Band gap, mean nearest-neighbour distance, elastic constant C11 and Young's modulus of crystals that contain tin

The values in the following table are band gap, mean nearest-neighbour distance, elastic constant C11 and Young's modulus for 8 crystals that contain tin, all computed with r2SCAN in VASP 6.6.1.

```
crystal	band gap (eV)	mean nearest-neighbour distance (Å)	C11 (GPa)	Young's modulus (GPa)
SnO2 (P4_2/mnm)	1.732	2.0615	261.76	258.9
TiSnO3 (P4mm)	1.222	1.9537	196.88	100.1
MgSn3S4 (Pm-3m)	0.000	2.8415	147.41	88.6
Si5GeSn2 (P-42m)	0.425	2.4453	126.24	126.5
SnBi (rock salt)	0.000	3.1572	122.11	66.0
LaSn3 (Cu3Au type)	0.000	3.3892	86.86	75.7
BeSnSb2 (I-42d)	0.279	2.5606	85.63	84.6
Sn2SbBr (P-6m2)	0.000	3.1335	51.44	38.7
```

On the whole, the Young's modulus rises with the band gap: where the band gap is larger, the Young's modulus is mostly higher too. Compare TiSnO3 and Si5GeSn2: band gap 1.222 eV and 0.425 eV, Young's modulus 100.1 GPa and 126.5 GPa. Here the crystal with the larger band gap has the lower Young's modulus, against the trend. Of all entries, SnO2 shows the highest Young's modulus (258.9 GPa) and Sn2SbBr the lowest (38.7 GPa).